# Minimum direct gap, ionisation energy and electron affinity of films that contain carbon

We calculated the minimum direct gap, ionisation energy and electron affinity of 10 films that contain carbon with HSEsol, using VASP. The results are collected in the table. The structures used here had been relaxed beforehand with PBEsol.

```
crystal,crystal structure,film,minimum direct gap (eV),ionisation energy (eV),electron affinity (eV)
Si3GeC2(010),Cc,15.1 Å,1.0,5.3,4.954
Si3PbC4(11-20),P3m1,8.1 Å,0.8,4.7,3.924
Al4C3(11-20),R-3m,8.3 Å,1.9,5.3,3.612
VInC2(11-20),R3m,10.2 Å,1.1,4.6,3.572
Al6SeC3S2(10-10),P31m,15.5 Å,2.3,5.2,2.963
TiSiC2(11-20),P3m1,9.7 Å,1.7,4.7,2.961
Al2CS(11-20),R3m,3.4 Å,2.6,5.3,2.714
Al2CO(11-20),P-6m2,8.6 Å,3.5,5.8,2.523
SnC(10-10),P6_3mc,"12.3 Å, H-capped",2.5,5.0,2.517
SiC(11-20),wurtzite,"10.8 Å, H-capped",3.6,5.7,2.052
```

Of the crystals in the table, Si3GeC2(010) had the largest electron affinity (4.954 eV) and SiC(11-20) the smallest electron affinity (2.052 eV). Crystals with a larger minimum direct gap mostly had a smaller electron affinity, though not in every case. Comparing Si3GeC2(010) with Si3PbC4(11-20) gave an exception. Si3GeC2(010) had a larger minimum direct gap, 1.0 eV against 0.8 eV, and still an electron affinity that was larger, 4.954 eV against 3.924 eV.